# Crystals that contain germanium compared by density of states near the Fermi level, estimated Vickers hardness and Debye temperature

Below are PBEsol values of density of states near the Fermi level, estimated Vickers hardness and Debye temperature for 7 crystals that contain germanium, obtained with Quantum ESPRESSO 7.5.

```
crystal	DOS within 0.2 eV of the Fermi level (states/eV per atom)	estimated Vickers hardness (GPa)	elastic Debye temperature (K)
SiGe2C (P-4m2)	0.069	11	516.57
Ge3C (P-4m2)	0.110	10	434.09
Si2GeSn (Pmm2)	0.133	7	368.01
GeSn (P-3m1)	0.238	3	213.61
GeSn (zinc blende)	0.046	5	256.12
SiGe2Sn3 (P3m1)	0.152	4	249.61
Ge3Sn (P-4m2)	0.055	5	288.30
```

A higher Debye temperature tends to go with a higher estimated Vickers hardness. SiGe2C has the highest estimated Vickers hardness (11 GPa), GeSn (P-3m1) the lowest (3 GPa).